For 14 crystals of space group P3m1, the bulk modulus and mean nearest-neighbour distance were calculated in UPET 0.3.1 at the PET-OMAD-S level and are listed in the table. Mean atomic masses come directly from the formulas, not from the calculations.

```
crystal,bulk modulus (GPa),mean nearest-neighbour distance (Å),mean atomic mass (u)
PdPtSnBi,113,2.7378,157
CaPb2BiAs,37,3.0565,148
Cd3HgTeSe3,48,2.6621,113
ZnHgSe2,55,2.4964,106
Ga3In4BSb8,47,2.5827,103
TaNb2WC2,226,2.1569,96
InB2Sb3,59,2.3885,84
Ga2InAs3,59,2.4807,80
In6PN5,113,2.1886,66
Al2InAs3,62,2.4827,66
ScIn2N3,135,2.1227,53
YNbBe2SiGe,125,2.3751,50
TaV5CN5,289,2.0387,43
TiNbCN,263,2.1893,42
```

- Sorting by mean nearest-neighbour distance roughly reverses the order by bulk modulus: a larger mean nearest-neighbour distance mostly goes with a lower bulk modulus.
- An exception appears with PdPtSnBi, whose mean nearest-neighbour distance of 2.7378 Å exceeds that of ZnHgSe2 (2.4964 Å). Its bulk modulus, 113 GPa, is nevertheless higher than that of ZnHgSe2, 55 GPa.
- TaV5CN5 has the highest bulk modulus, at 289 GPa. CaPb2BiAs has the lowest, at 37 GPa.